Calculated electron affinity, minimum direct gap and ionisation energy of films with (110) faces

In this experiment the electron affinity, minimum direct gap and ionisation energy of 7 films with (110) faces were computed with rVV10, and Quantum ESPRESSO 7.5 was used for all runs. The table collects the results. Before these calculations, the crystal structures had been relaxed with PBEsol.

```json
[
  {"crystal": "SiC(110)", "crystal structure": "zinc blende", "film": "9.2 Å, H-capped", "electron affinity (eV)": 3.07, "minimum direct gap (eV)": 2.199, "ionisation energy (eV)": 5.268},
  {"crystal": "AlAs(110)", "crystal structure": "–", "film": "8 Å, As at the surface", "electron affinity (eV)": 4.32, "minimum direct gap (eV)": 1.657, "ionisation energy (eV)": 5.450},
  {"crystal": "Mg3BrF5(110)", "crystal structure": "–", "film": "10 Å, Br at the surface", "electron affinity (eV)": 4.13, "minimum direct gap (eV)": 0.798, "ionisation energy (eV)": 4.925},
  {"crystal": "Al2SbAs(110)", "crystal structure": "–", "film": "8 Å, Sb at the surface", "electron affinity (eV)": 4.30, "minimum direct gap (eV)": 0.927, "ionisation energy (eV)": 4.786},
  {"crystal": "Al2AsP(110)", "crystal structure": "–", "film": "8 Å, P at the surface", "electron affinity (eV)": 4.39, "minimum direct gap (eV)": 1.654, "ionisation energy (eV)": 5.625},
  {"crystal": "MgF2(110)", "crystal structure": "–", "film": "10 Å, F at the surface", "electron affinity (eV)": 3.24, "minimum direct gap (eV)": 5.678, "ionisation energy (eV)": 8.891},
  {"crystal": "GaSb(110)", "crystal structure": "zinc blende", "film": "17.3 Å", "electron affinity (eV)": 4.20, "minimum direct gap (eV)": 0.443, "ionisation energy (eV)": 4.538}
]
```

Crystals with a larger minimum direct gap tend to have a higher ionisation energy as well. The tendency does not hold for SiC(110) compared with Al2AsP(110). With 2.199 eV its minimum direct gap is larger than the 1.654 eV of Al2AsP(110), while its ionisation energy of 5.268 eV is lower than 5.625 eV. In the minimum direct gap column, the top value is found for MgF2(110) and the bottom value for GaSb(110), 5.678 eV and 0.443 eV respectively.